Listed here are 12 crystals of space group Fddd and their formation energy and maximum atomic spin moment, each value calculated by VASP 6.6.1 with PBE+U.

```
crystal      formation energy (eV/atom)  max. spin moment of an atom (μB)
Ba2Na3VO6                         -2.34                               0.0
Li3Ni2AuO4                        -1.24                               1.7
Mn2CdP2O10                        -2.12                               3.6
LiMnO2                            -2.17                               3.8
Mn2CdO4                           -1.87                               3.9
NaTlFeO3                          -1.39                               4.2
Li3Mn2AuO4                        -1.59                               4.4
Cs3Mn2O4                          -1.62                               4.4
Mn2SeO4                           -1.42                               4.6
MnFe2As2O10                       -1.52                               4.6
EuRu2C2                           -0.01                               6.7
GdOs2B2                           -0.43                               6.9
```

The highest formation energy belongs to EuRu2C2 (-0.01 eV/atom), the lowest formation energy to Ba2Na3VO6 (-2.34 eV/atom). Crystals with a higher formation energy mostly have a larger maximum atomic spin moment, with some exceptions. Li3Ni2AuO4 and Cs3Mn2O4 go against this: Li3Ni2AuO4 has the higher formation energy (-1.24 eV/atom against -1.62 eV/atom) but the smaller maximum atomic spin moment (1.7 μB against 4.4 μB). Mean formation energy: -1.76 eV/atom for the 7 crystals that contain manganese, -1.08 eV/atom for the others.